Here we look at 17 crystals of three elements. The table shows their volume per atom, density and minimum direct gap. We calculated these values with PBEsol, using GPAW.

| crystal | volume per atom (Å³) | density (g/cm³) | minimum direct gap (eV) |
|---|---|---|---|
| Na3LiS4 (P3m1) | 20.341 | 2.083 | 1.14 |
| KNO3 (R3m) | 15.322 | 2.191 | 3.03 |
| RbLiS (P4/nmm) | 22.948 | 3.002 | 2.93 |
| Cs2CaCl4 (I4/mmm) | 34.476 | 3.080 | 5.24 |
| BaLiH3 (cubic perovskite) | 12.398 | 3.945 | 2.37 |
| Li7TaAs4 (C2/c) | 18.437 | 3.972 | 1.75 |
| CsNaF2 (R-3m) | 18.839 | 4.273 | 5.63 |
| Mg3ZnO4 (P4/mmm) | 9.470 | 4.434 | 3.52 |
| Ca3In2As4 (Pnnm) | 25.084 | 4.778 | 0.18 |
| RbAgO (I4/mmm) | 23.851 | 4.858 | 1.50 |
| ScInN2 (R3m) | 14.755 | 5.283 | 1.34 |
| TaVO5 (P2_1/m) | 12.886 | 5.742 | 1.74 |
| SrCeO3 (P3m1) | 15.070 | 6.077 | 2.01 |
| GeSnO4 (I4_1md) | 10.808 | 6.538 | 1.04 |
| Tl2SiSe3 (P-1) | 28.083 | 6.640 | 1.52 |
| Zr3HfSe8 (P1) | 22.328 | 6.718 | 0.60 |
| HfSnO4 (I4_1/a) | 11.235 | 8.898 | 3.11 |

We looked for a connection between the density and the volume per atom. In this table, none is clearly visible. Density equals mean atomic mass divided by volume per atom. The factor 1.6605 turns u per Å³ into g/cm³. The table contains 7 crystals that contain oxygen. For these, the mean volume per atom comes to 14.092 Å³. For all others it comes to 21.769 Å³.